This entry collects maximum shift of a host atom and gap between filled and empty levels of 7 point defects in crystals that contain palladium. We calculated everything with PBE, using Quantum ESPRESSO.

```
crystal    crystal structure                                      defect  max. shift of a host atom (Å)  gap between filled and empty levels (eV)
BaPdF4                I4/mcm                Pd vacancy, cell of 23 atoms                          2.946                                     0.169
Sr2PdO3                 Immm           Sr interstitial, cell of 31 atoms                          0.685                                     0.088
Pd2TeSe3                P2_1  Se vacancy (site 2 of 3), cell of 23 atoms                          0.670                                     0.320
Cs2HgPdI6             I4/mmm                Hg vacancy, cell of 39 atoms                          0.625                                     0.299
LaPd3Se4               Pm-3n                Pd vacancy, cell of 31 atoms                          0.099                                     0.000
PdTe2                   Pa-3                Pd vacancy, cell of 23 atoms                          0.073                                     0.000
YPdSb           half-Heusler                 Y vacancy, cell of 23 atoms                          0.044                                     0.000
```

On the whole, crystals with a larger gap between filled and empty levels also have a larger maximum shift of a host atom, though not every pair follows this. The Se vacancy in Pd2TeSe3 and the Pd vacancy in BaPdF4 don't fit this. The gap between filled and empty levels of the Se vacancy in Pd2TeSe3 is larger (0.320 eV vs. 0.169 eV), but its maximum shift of a host atom of 0.670 Å is smaller than the 2.946 Å of the Pd vacancy in BaPdF4.